The layer spacing, mean nearest-neighbour distance and energy above the bulk of sheets that contain gallium

The table below lists the layer spacing, mean nearest-neighbour distance and energy above the bulk of 8 sheets that contain gallium, all calculated with rVV10 in the unnamed code.

| crystal | form | layer spacing (Å) | mean nearest-neighbour distance (Å) | energy above the bulk (J/m²) |
|---|---|---|---|---|
| GaGeSbTe4 | 2 layers | 13.899 | 2.92 | 0.527 |
| GaInSe2 | 4 layers | 8.169 | 2.61 | 0.342 |
| Al2GaTe3 | 2 layers | 7.562 | 2.61 | 0.324 |
| Ga2AsI | 2 layers | 7.596 | 2.60 | 0.338 |
| Ga2TeSe | 4 layers | 8.163 | 2.55 | 0.361 |
| GaSe | 3 layers | 8.003 | 2.50 | 0.324 |
| GaInS2 | 4 layers | 7.944 | 2.47 | 0.328 |
| TiGaCl6 | 2 layers | 5.751 | 2.42 | 0.250 |

In this set, GaGeSbTe4 stands at the top in energy above the bulk, with 0.527 J/m², and TiGaCl6 at the bottom, with 0.250 J/m². Crystals with a larger layer spacing tend to have a higher energy above the bulk as well, although the relation is not strict. The comparison of GaSe with Ga2AsI runs against this pattern. Although GaSe has a larger layer spacing (8.003 Å versus 7.596 Å), its energy above the bulk of 0.324 J/m² is lower than that of Ga2AsI (0.338 J/m²). The 3 crystals that contain tellurium have a mean energy above the bulk of 0.404 J/m², compared with 0.316 J/m² for the others.